For 10 crystals that contain gallium, the minimum direct gaps given below were obtained from WC calculations performed with FLEUR MaX-R8.1. The structures entering these calculations had been optimized with PBEsol. The values of the mean atomic mass derive from the formula of each crystal, not from the calculations.

```json
[
  {"crystal": "AlGaInAs3", "structure": "Imm2", "minimum direct gap (eV)": 0.40, "mean atomic mass (u)": 72.7},
  {"crystal": "GaInN2", "structure": "Pmc2_1", "minimum direct gap (eV)": 0.47, "mean atomic mass (u)": 53.1},
  {"crystal": "GaAlAs2", "structure": "Pmn2_1", "minimum direct gap (eV)": 0.98, "mean atomic mass (u)": 61.6},
  {"crystal": "Ga2InP3", "structure": "I-4m2", "minimum direct gap (eV)": 1.11, "mean atomic mass (u)": 57.9},
  {"crystal": "Ga2InP3", "structure": "Imm2", "minimum direct gap (eV)": 1.17, "mean atomic mass (u)": 57.9},
  {"crystal": "Sc4GaN5", "structure": "I4/m", "minimum direct gap (eV)": 1.33, "mean atomic mass (u)": 32.0},
  {"crystal": "GaAgO2", "structure": "P6_3/mmc", "minimum direct gap (eV)": 1.82, "mean atomic mass (u)": 52.4},
  {"crystal": "Sc2GaN3", "structure": "P-3m1", "minimum direct gap (eV)": 1.96, "mean atomic mass (u)": 33.6},
  {"crystal": "Cs2LiGaH4F2", "structure": "C2/m", "minimum direct gap (eV)": 2.42, "mean atomic mass (u)": 38.5},
  {"crystal": "AlGaO3", "structure": "R3c", "minimum direct gap (eV)": 3.97, "mean atomic mass (u)": 28.9}
]
```

The data indicate an inverse tendency: where the mean atomic mass is higher, the minimum direct gap is mostly smaller. One departure from the trend involves Cs2LiGaH4F2 and Sc4GaN5: Cs2LiGaH4F2 has the higher mean atomic mass of the two (38.5 u versus 32.0 u) but the larger minimum direct gap (2.42 eV versus 1.33 eV). Those 4 crystals that contain indium show a mean minimum direct gap of 0.79 eV, whereas the others show 2.08 eV. The largest minimum direct gap in the table is that of AlGaO3, at 3.97 eV, whereas AlGaInAs3, at 0.40 eV, has the smallest.